This table covers 10 crystals that contain cadmium. Listed are effective electron mass and band gap, calculated at the revTPSS level with VASP. All structures had been relaxed with PBE before these calculations.

```
crystal             electron mass (mₑ)  band gap (eV)
AlGaCd3SnO8 (Cm)                  0.17           0.62
Ga2CdSe4 (I-4)                    0.15           1.50
Al2Cd3SnO8 (Cm)                   0.20           0.74
Li2CdSiO4 (C222_1)                0.46           2.92
CdSn2O5 (Cmcm)                    0.17           0.39
ZnCdTe2 (R3m)                     0.08           0.83
Li2CdGeO4 (C222_1)                0.39           2.49
Cd6HgTe7 (R3m)                    0.04           0.39
Li4Cd2SiGeO8 (C2)                 0.43           2.68
Cd3TeSeS (Imm2)                   0.08           0.62
```

Of the crystals, 3 contain lithium. Their band gap averages 2.70 eV, against 0.73 eV for the remainder. In most pairs of crystals, the one with the larger effective electron mass also has the larger band gap. An exception: CdSn2O5 has an effective electron mass of 0.17 mₑ against 0.08 mₑ for ZnCdTe2, so the larger value, but a band gap of 0.39 eV against 0.83 eV, which is smaller.